This table collects calculated mean nearest-neighbour distance, shear modulus, formation energy and minimum optical phonon frequency for 8 crystals of space group Cm. The method throughout is MACE-MPA-0+D3(BJ), and the program is MACE.

| crystal | mean nearest-neighbour distance (Å) | shear modulus (GPa) | formation energy (eV/atom) | min. optical phonon at Γ (cm⁻¹) |
|---|---|---|---|---|
| Cd3HgBr3Cl5 | 2.700 | 7.3 | −1.106 | 27.68 |
| YAl2InO6 | 1.856 | 60.3 | −2.958 | 64.93 |
| ZrHf2Se4S2 | 2.592 | 25.9 | −1.474 | 50.26 |
| In3AsPN | 2.316 | 26.3 | −0.074 | 58.90 |
| ZrSn2Se3S3 | 2.606 | 18.2 | −0.784 | 47.69 |
| MgZnCd2O4 | 2.030 | 25.9 | −1.639 | 62.29 |
| MgSn5O6 | 2.133 | 16.2 | −1.636 | 44.86 |
| Ga4N3Cl3 | 1.961 | 17.2 | −0.661 | 33.49 |

As a rule, crystals with a higher shear modulus also have a higher minimum optical phonon frequency, though the tendency is not strict. Compare In3AsPN with MgZnCd2O4: the shear modulus of In3AsPN is higher (26.3 GPa against 25.9 GPa), while its minimum optical phonon frequency is lower (58.90 cm⁻¹ against 62.29 cm⁻¹). This runs against the tendency. A mean shear modulus of 34.1 GPa is found for the 3 crystals that contain oxygen, against 19.0 GPa for all other crystals in the table.